The following data cover 10 films with (101) faces. For each crystal they give the density of states near the Fermi level and mean nearest-neighbour distance, calculated with r2SCAN in the unnamed code.

| crystal | crystal structure | film | DOS within 0.2 eV of the Fermi level (states/eV per atom) | mean nearest-neighbour distance (Å) |
|---|---|---|---|---|
| TlNi2S2(101) | I4/mmm | 3.6 Å | 0.61 | 2.3224 |
| CoSn2(101) | I4/mcm | 4.1 Å | 0.92 | 2.6004 |
| Sc3AuRu2(101) | P4/mmm | 12.3 Å | 0.50 | 2.6795 |
| ZnPd(101) | – | 9 Å, Zn at the surface | 0.31 | 2.5920 |
| Nb8Ru(101) | – | 9 Å, Nb at the surface | 0.94 | 2.6504 |
| Nb8Au(101) | I4/mmm | 9.5 Å | 1.06 | 2.7205 |
| CuO(101) | P4_2/mmc | 10.2 Å | 0.58 | 1.8721 |
| Hf3Si2(101) | – | 8 Å, Hf at the surface | 0.73 | 2.5993 |
| Al3CuRu2(101) | P4/mmm | 11.4 Å | 0.40 | 2.4975 |
| Th4AlGa(101) | – | 9 Å, Ga at the surface | 1.07 | 3.0368 |

Across the table, the mean nearest-neighbour distance is largest for Th4AlGa(101) and smallest for CuO(101). The two values are 3.0368 Å and 1.8721 Å. Where the mean nearest-neighbour distance is larger, the density of states near the Fermi level is usually higher as well. Sc3AuRu2(101) runs against this tendency when compared with Hf3Si2(101). Its mean nearest-neighbour distance is larger, with 2.6795 Å as opposed to 2.5993 Å. Its density of states near the Fermi level, however, is lower, with 0.50 states/eV per atom as opposed to 0.73 states/eV per atom.